# Table of calculated electron affinity, band gap and ionisation energy for films that contain arsenic

We calculated the electron affinity, band gap and ionisation energy of 12 films that contain arsenic using PBE+D3 as implemented in VASP, and the results are collected in the following table. The crystal structures used in these calculations had previously been relaxed at the PBEsol level.

| crystal | crystal structure | film | electron affinity (eV) | band gap (eV) | ionisation energy (eV) |
|---|---|---|---|---|---|
| Sr3As4(010) | Fdd2 | 13.3 Å | 2.7 | 0.7 | 3.373 |
| Ba2CdAs2(100) | Cmc2_1 | 9.1 Å | 2.9 | 0.5 | 3.412 |
| GaInSbAs(11-20) | P3m1 | 8.6 Å | 3.8 | 1.0 | 4.837 |
| AlIn2Sb2As(11-20) | P3m1 | 8.9 Å | 3.9 | 0.9 | 4.789 |
| AlIn4As3P2(100) | I-4m2 | 8.4 Å | 3.9 | 1.2 | 5.055 |
| Ga5SbAs4(100) | Imm2 | 8.2 Å | 3.9 | 0.9 | 4.830 |
| In2AsP(11-20) | R3m | 8.5 Å | 3.9 | 1.1 | 5.042 |
| Al4GaAs5(100) | I-4 | 9.0 Å | 4.3 | 0.6 | 4.887 |
| Ga2AsN(11-20) | R3m | 7.1 Å | 4.3 | 0.5 | 4.877 |
| GaAlAs2(11-20) | R3m | 10.1 Å | 4.4 | 0.8 | 5.118 |
| Be5Sn5As4P6(110) | – | 10 Å, As at the surface | 4.6 | 0.3 | 4.885 |
| Al3As2P(11-20) | P3m1 | 5.9 Å | 5.1 | 0.3 | 5.411 |

The electron affinity and the ionisation energy tend to increase together, so that crystals whose electron affinity is larger mostly show a higher ionisation energy. Not all pairs follow the trend. For Ga2AsN(11-20), the electron affinity is larger than for AlIn4As3P2(100) (4.3 eV against 3.9 eV), while the ionisation energy of Ga2AsN(11-20) (4.877 eV) is lower than that of AlIn4As3P2(100) (5.055 eV).